**Formation energy and lattice parameter a for a set of crystals of space group Pnnm**

Calculations with LDA, performed in CP2K 2026.2, provide the formation energy and lattice parameter a of the 8 crystals of space group Pnnm gathered in the following table. Note that the mean atomic mass is determined by the composition, not by the calculations.

| crystal | formation energy (eV/atom) | a (Å) | mean atomic mass (u) |
|---|---|---|---|
| NiSb2 | −0.1473 | 5.13 | 100.7 |
| FeTe2 | −0.1566 | 5.21 | 103.7 |
| FeB4 | −0.2159 | 4.44 | 19.8 |
| InTe | −0.2911 | 4.58 | 121.2 |
| FeSe2 | −0.4416 | 4.71 | 71.3 |
| InSe | −0.4850 | 4.36 | 96.9 |
| InS | −0.6496 | 4.31 | 73.4 |
| GaHO2 | −1.8953 | 4.24 | 25.7 |

In most cases, a crystal with a higher formation energy than another also has a larger lattice parameter a. An example of an exception is provided by FeB4 and FeSe2. The formation energy is higher for FeB4 (−0.2159 eV/atom) than for FeSe2 (−0.4416 eV/atom), but the lattice parameter a is smaller for FeB4, at 4.44 Å against 4.71 Å. A consistent rise in formation energy appears down the group in the series InS −0.6496 eV/atom, InSe −0.4850 eV/atom, InTe −0.2911 eV/atom.